This table presents the density of states near the Fermi level and Fermi velocity of 8 crystals of space group R-3m that contain arsenic. The values were computed with r2SCAN using VASP 6.6.1. All calculations start from geometries that had been relaxed with PBE. The mean atomic mass is obtained from the formula, not from the computational results.

\begin{tabular}{lrrr}
\hline
crystal & mean atomic mass (u) & DOS within 0.2 eV of the Fermi level (states/eV per atom) & mean Fermi velocity (×10⁵ m/s) \\
\hline
GaInAs2 & 83.60 & 0.56 & 7.437 \\
In2SbAs & 106.58 & 0.52 & 7.741 \\
HgAsSe2 & 108.36 & 0.46 & 7.288 \\
MgSiAs2 & 50.56 & 0.38 & 6.448 \\
Al2AsP & 39.96 & 0.28 & 7.079 \\
Cd2AsI & 106.66 & 0.21 & 5.468 \\
Cd2AsBr & 94.91 & 0.19 & 5.321 \\
Cd2AsCl & 83.80 & 0.18 & 5.202 \\
\hline
\end{tabular}

As a rule, those crystals whose Fermi velocity is higher also have a density of states near the Fermi level that is higher. Not every crystal fits. In2SbAs has a higher Fermi velocity than GaInAs2 (7.741 ×10⁵ m/s against 7.437 ×10⁵ m/s), but a lower density of states near the Fermi level (0.52 states/eV per atom against 0.56 states/eV per atom). The Fermi velocity is highest for In2SbAs, with 7.741 ×10⁵ m/s, and lowest for Cd2AsCl, with 5.202 ×10⁵ m/s.